Computed formation energy and density for a set of crystals of space group P4mm that contain oxygen

This data set lists the formation energy and density of 8 crystals of space group P4mm that contain oxygen, all calculated with SevenNet-l3i5 in SevenNet.

| crystal | formation energy (eV/atom) | density (g/cm³) |
|---|---|---|
| TiPbSeO2 | −1.78 | 6.6 |
| HfTiRu2O8 | −1.90 | 7.8 |
| CaNb2PbO6 | −2.30 | 6.5 |
| ZrTiPb2O6 | −2.38 | 7.5 |
| NaNbO3 | −2.40 | 4.1 |
| HfPbO3 | −2.57 | 9.9 |
| Ba2TiSnO6 | −2.65 | 6.3 |
| BaTi2PbO6 | −2.69 | 6.6 |

Among the crystals listed, the highest formation energy belongs to TiPbSeO2 (−1.78 eV/atom) and the lowest formation energy to BaTi2PbO6 (−2.69 eV/atom). In this table, the formation energy and the density show no clear relation to each other.